### Elastic constant C13, maximum zone-centre phonon frequency without LO shift, longitudinal speed of sound and Grüneisen parameter calculated for crystals of four elements

For 7 crystals of four elements, the elastic constant C13, maximum zone-centre phonon frequency without LO shift, longitudinal speed of sound and Grüneisen parameter were obtained from PET-OMAD-S calculations in UPET 0.3.1 and are collected in the following table.

```
crystal,structure,C13 (GPa),"max. phonon at Γ, no LO shift (cm⁻¹)",longitudinal speed of sound (km/s),Grüneisen parameter at 300 K
AlInSbAs,P3m1,28.93,332.15,4.157,0.69
CaMgSi2O6,R-3,38.00,783.01,8.921,2.01
In4SbAs2P,P-42m,41.70,285.71,3.939,0.41
AlGaIn2As4,P-42m,46.07,326.09,4.364,0.45
ZnCu2GeS4,I-42m,69.07,362.56,5.298,0.91
InBPN,R3m,69.52,922.86,6.484,0.78
HfTaNbC3,I4mm,105.38,649.13,6.366,1.87
```

Among the crystals considered, CaMgSi2O6 has the largest Grüneisen parameter, at 2.01, while the smallest Grüneisen parameter, 0.41, is obtained for In4SbAs2P. A tendency for the longitudinal speed of sound to be higher in crystals whose Grüneisen parameter is larger can be seen in the table. Contrary to this tendency, AlInSbAs has a larger Grüneisen parameter than AlGaIn2As4 (0.69 against 0.45), while its longitudinal speed of sound is lower (4.157 km/s against 4.364 km/s). Averaged over the 4 crystals that contain indium, the Grüneisen parameter is 0.58. For the rest of the table, the average is 1.60. The synthesizability of these crystals cannot be inferred from calculations of this kind, and a number of them exist only on paper.